## Crystals that contain oxygen: maximum atomic spin moments

This table gives calculated values of maximum atomic spin moments for 11 crystals that contain oxygen. The calculations were done with RPBE in SIESTA 5.4.2. These calculations start from crystal structures that had been relaxed with another method, namely PBEsol. Unlike the other columns, the mean atomic mass is simply worked out from the formula of each crystal.

\begin{tabular}{lrrr}
\hline
crystal & structure & mean atomic mass (u) & max. spin moment of an atom (μB) \\
\hline
SrRuO3 & cubic perovskite & 47.34 & 1.0 \\
Sr2RhO4 & I4/mmm & 48.88 & 0.6 \\
Hf2TiVO8 & P2 & 48.65 & 1.0 \\
RbFe2O6 & Fd-3m & 32.57 & 2.2 \\
TiNbO4 & I-4m2 & 34.13 & 0.4 \\
La2TiCuO6 & Fm-3m & 48.52 & 0.0 \\
Ca2NiCuO6 & P4/mmm & 29.84 & 0.4 \\
TiNbO4 & P-4m2 & 34.13 & 0.5 \\
CaFeSi2O6 & C2/c & 24.81 & 3.6 \\
HfRuSn2O6 & P4/mmm & 61.30 & 0.9 \\
Ca2CdNiO6 & P4/mmm & 34.73 & 0.6 \\
\hline
\end{tabular}

Sorting the table by maximum atomic spin moment does not put the mean atomic mass into any recognisable order. Of the crystals in the table, CaFeSi2O6 has the largest maximum atomic spin moment, at 3.6 μB, and La2TiCuO6 has the smallest, at 0.0 μB.